# Calculated band gap, formation energy and density for crystals of space group R3

For 9 crystals of space group R3, band gap, formation energy and density were computed using r2SCAN in the unnamed code, and the results are collected below.

```
crystal      band gap (eV)  formation energy (eV/atom)  density (g/cm³)
In7As6P               0.22                      -0.389            5.426
LiNb2HO6              3.49                      -2.365            4.959
Ru8SiGe7              0.19                      -0.310            9.874
LiNbAgSbO6            2.22                      -1.921            6.218
Pd4Si3Ge              0.00                      -0.288            8.293
CrWN2                 0.00                      -0.364           11.996
PdPt3Te3Se5           0.00                      -0.250            9.396
Al7As6P               1.82                      -0.649            3.525
Ga7As6P               1.15                      -0.467            5.138
```

In general, the band gap falls as the formation energy rises, with a few departures. Not every pair fits. Ru8SiGe7 has -0.310 eV/atom for the formation energy and CrWN2 has -0.364 eV/atom, but the band gap of Ru8SiGe7 (0.19 eV) is larger than that of CrWN2 (0.00 eV).